The following table gives calculated values of Fermi velocity and density of states near the Fermi level for 10 crystals of four elements. The calculations were carried out in VASP at the optB86b-vdW level. The structures used here were not relaxed in the present calculations but had previously been relaxed with PBE. The mean atomic mass is included for comparison. It follows from the formula and is not an outcome of the calculations.

<table>
<tr><th>crystal</th><th>mean Fermi velocity (×10⁵ m/s)</th><th>DOS within 0.2 eV of the Fermi level (states/eV per atom)</th><th>mean atomic mass (u)</th></tr>
<tr><td>SnGeSiC (Pmm2)</td><td>7.2</td><td>0.37</td><td>57.9</td></tr>
<tr><td>GaHgTeSe (P4/mmm)</td><td>7.9</td><td>0.42</td><td>119.2</td></tr>
<tr><td>GaAgTeSe (P4/mmm)</td><td>7.9</td><td>0.44</td><td>96.0</td></tr>
<tr><td>GaCuTeSe (P4/mmm)</td><td>7.0</td><td>0.45</td><td>85.0</td></tr>
<tr><td>TiTaSiGe (Cm)</td><td>4.5</td><td>0.49</td><td>82.4</td></tr>
<tr><td>VFeCoGe (F-43m)</td><td>1.8</td><td>0.52</td><td>59.6</td></tr>
<tr><td>TiAlWC (R3m)</td><td>3.2</td><td>0.61</td><td>67.7</td></tr>
<tr><td>NaGaTeSe (P4/mmm)</td><td>2.9</td><td>0.72</td><td>74.8</td></tr>
<tr><td>VFeIrGe (F-43m)</td><td>1.9</td><td>0.81</td><td>92.9</td></tr>
<tr><td>FeNiPdPt (Pmmm)</td><td>2.9</td><td>0.92</td><td>104.0</td></tr>
</table>

A general tendency emerges from the data, in that a lower Fermi velocity is usually found in crystals with a higher density of states near the Fermi level. Not all crystals follow the trend, as FeNiPdPt and VFeCoGe show. The density of states near the Fermi level is higher for FeNiPdPt (0.92 states/eV per atom versus 0.52 states/eV per atom), but the Fermi velocity of FeNiPdPt, 2.9 ×10⁵ m/s, is higher than that of VFeCoGe, 1.8 ×10⁵ m/s. The 3 crystals that contain iron have a mean Fermi velocity of 2.2 ×10⁵ m/s, while the remaining crystals average 5.8 ×10⁵ m/s.